### Films that contain tin: minimum direct gap, ionisation energy and electron affinity

We report here the minimum direct gap, ionisation energy and electron affinity of 10 films that contain tin. Each value comes from a PBE calculation run in GPAW 26.7.0. The geometries were taken from an earlier relaxation with PBEsol.

| crystal | crystal structure | film | minimum direct gap (eV) | ionisation energy (eV) | electron affinity (eV) |
|---|---|---|---|---|---|
| Sn2PbTe2Se(11-20) | P3m1 | 6.6 Å | 0.601 | 4.24 | 3.8 |
| GeSn(001) | Pmma | 6.2 Å, H-capped | 0.697 | 4.90 | 4.2 |
| BeSnP2(110) | I-42d | 9.5 Å | 0.768 | 5.12 | 4.7 |
| SnO2(001) | rutile | 6.4 Å | 0.900 | 6.91 | 6.0 |
| SnSiO4(010) | Cmmm | 9.7 Å | 1.313 | 6.82 | 5.6 |
| Si3GeSn2(100) | Imm2 | 4.1 Å, H-capped | 1.499 | 4.78 | 3.3 |
| Zn5Cd3Sn2O10(11-20) | – | 8 Å, Sn at the surface | 1.500 | 5.36 | 4.0 |
| MgSnO2(010) | P2_1/m | 7.0 Å | 1.724 | 4.58 | 2.9 |
| SiGeSn(100) | Imm2 | 4.1 Å, H-capped | 1.857 | 4.90 | 3.0 |
| Si5Sn(11-20) | P3m1 | 4.0 Å, H-capped | 2.158 | 5.00 | 2.8 |

When the crystals are compared pairwise, the one with the larger electron affinity mostly has the smaller minimum direct gap. Against this trend, SnSiO4(010) has a larger electron affinity than Sn2PbTe2Se(11-20) (5.6 eV versus 3.8 eV), and still the minimum direct gap of SnSiO4(010) is larger: 1.313 eV against 0.601 eV. The same kind of deviation is seen between SnO2(001) and GeSn(001). The electron affinity of SnO2(001) is larger than that of GeSn(001) (6.0 eV and 4.2 eV), and yet the minimum direct gap of SnO2(001) is larger, at 0.900 eV against 0.697 eV. The 4 crystals that contain silicon have a mean minimum direct gap of 1.707 eV, the others one of 1.032 eV. Of all entries, Sn2PbTe2Se(11-20) shows the smallest minimum direct gap, 0.601 eV, and Si5Sn(11-20) the largest, 2.158 eV.